**Computed band gap and effective electron mass of crystals that contain oxygen**

Below are the band gap and effective electron mass of 12 crystals that contain oxygen. These were computed, not measured. We used LDA as run in FLEUR. Before these calculations, the structures were relaxed with PBEsol. The mean atomic mass was not a result of the calculations. It followed from the formula.

| crystal | structure | mean atomic mass (u) | band gap (eV) | electron mass (mₑ) |
|---|---|---|---|---|
| Al2O3 | R-3 | 20 | 5.819 | 0.40 |
| YScO3 | P3m1 | 36 | 3.579 | 0.96 |
| CdMoSiO6 | P312 | 37 | 1.782 | 1.07 |
| ZrGeO4 | P-4m2 | 38 | 0.993 | 0.26 |
| NbAsO4 | Cmmm | 39 | 0.375 | 0.24 |
| ZrO2 | I4_1/amd | 41 | 3.849 | 0.60 |
| GaCuO2 | P6_3/mmc | 41 | 1.000 | 0.47 |
| SnTeO4 | Cmmm | 52 | 0.615 | 0.44 |
| Sr2TiPbO6 | P4/mmm | 53 | 0.350 | 0.21 |
| Hf2GeSnO8 | C2/m | 56 | 1.776 | 0.37 |
| TaSbO4 | Cmmm | 61 | 0.792 | 0.39 |
| ZnSnBi2O6 | R3 | 70 | 3.014 | 1.09 |

ZnSnBi2O6 had the largest effective electron mass in the table, 1.09 mₑ. Sr2TiPbO6 had the smallest, 0.21 mₑ. Band gap and effective electron mass tended to rise together. A larger band gap usually came with a larger effective electron mass. Al2O3 went against this. Its band gap was larger than that of CdMoSiO6 (5.819 eV against 1.782 eV). Yet its effective electron mass was smaller: 0.40 mₑ against 1.07 mₑ. A similar band gap did not mean a similar effective electron mass. CdMoSiO6 and Hf2GeSnO8 had band gap values of 1.782 eV and 1.776 eV, but effective electron mass values of 1.07 mₑ and 0.37 mₑ.